Computed minimum direct gap and effective electron mass for crystals that contain indium

I calculated the minimum direct gap and effective electron mass of 6 crystals that contain indium with HSE06 in the unnamed code and list the results in the table below. Before these calculations, I relaxed the crystal structures with a different method, r2SCAN. Unlike the other columns, the mean atomic mass requires no calculation and is derived from the formula alone.

```
crystal	mean atomic mass (u)	minimum direct gap (eV)	electron mass (mₑ)
ScIn3O6 (R3)	48.54	3.8	0.29
AlIn3O6 (R3)	46.74	3.5	0.25
AlIn2Cu3O6 (C2/m)	45.27	2.2	0.51
GaIn2Cu3O6 (C2/m)	48.83	1.9	0.45
Hf2InPt2Sb (I-42d)	163.95	1.2	0.64
GaIn5SbP5 (Pmm2)	76.70	0.7	0.07
```

I find the largest minimum direct gap for ScIn3O6 and the smallest for GaIn5SbP5, at 3.8 eV and 0.7 eV respectively. Crystals with a higher mean atomic mass tend to have a smaller minimum direct gap. An exception is found for ScIn3O6 and AlIn2Cu3O6: the mean atomic mass of ScIn3O6 is higher (48.54 u against 45.27 u), yet its minimum direct gap is larger (3.8 eV against 2.2 eV). Although the mean atomic mass of ScIn3O6 (48.54 u) is close to that of GaIn2Cu3O6 (48.83 u), their minimum direct gaps differ markedly, at 3.8 eV and 1.9 eV.